Survey of change in volume per atom and density of states near the Fermi level across point defects in crystals that contain niobium

The table lists 16 point defects in crystals that contain niobium with their change in volume per atom and density of states near the Fermi level. All values were calculated with PBEsol in the unnamed code.

| crystal | crystal structure | defect | change in volume (%) | DOS within 0.4 eV of the Fermi level (states/eV per atom) |
|---|---|---|---|---|
| NbAl2Ni | I-4m2 | Ga-doped, cell of 36 atoms | -0.07 | 0.80 |
| Sr3NbAl2O9 | P-3m1 | 16.7% La | -0.08 | 0.29 |
| Hf2Ta3NbC6 | Pm | O-doped, cell of 24 atoms | 0.05 | 0.26 |
| NbWSi3Ge | Pm | Ga-doped, cell of 24 atoms | 0.74 | 0.28 |
| NbRu3 | P4/mmm | 8.33% Cu, −1.6% biaxial strain in the (001) plane | -0.58 | 0.94 |
| Nb2CN | Pm | 12.5% B | 0.57 | 0.38 |
| NbCr2 | cubic Laves | Fe-doped, cell of 24 atoms | -0.59 | 1.21 |
| Nb3Si | Pm-3n | Ta-doped, cell of 32 atoms | 0.01 | 1.06 |
| TiTaNb2C4 | P4mm | W-doped, cell of 32 atoms | -0.58 | 0.33 |
| Ca3NbO4 | Pm-3m | Mg-doped, cell of 32 atoms | -1.78 | 0.39 |
| NbPt2Si3 | Pmc2_1 | Ti-doped, cell of 24 atoms | -0.34 | 0.35 |
| TiNbSi4 | F222 | 4.17% Zn | 0.46 | 0.28 |
| Zr2TaNb5N5 | Pmm2 | Sn-doped, cell of 26 atoms | 1.62 | 0.57 |
| TiNbCN | R3m | Mn-doped, cell of 28 atoms | -0.63 | 0.40 |
| Nb4Al3 | P6/mmm | Sn-doped, cell of 28 atoms | 1.17 | 0.82 |
| TaNbC2 | Pmma | Sn-doped, cell of 32 atoms | 1.03 | 0.38 |

The change in volume per atom reaches its maximum for Sn-doped Zr2TaNb5N5 and its minimum for Mg-doped Ca3NbO4. The two values are 1.62 % and -1.78 %. Knowing the density of states near the Fermi level of a crystal in this table does not tell us much about its change in volume per atom.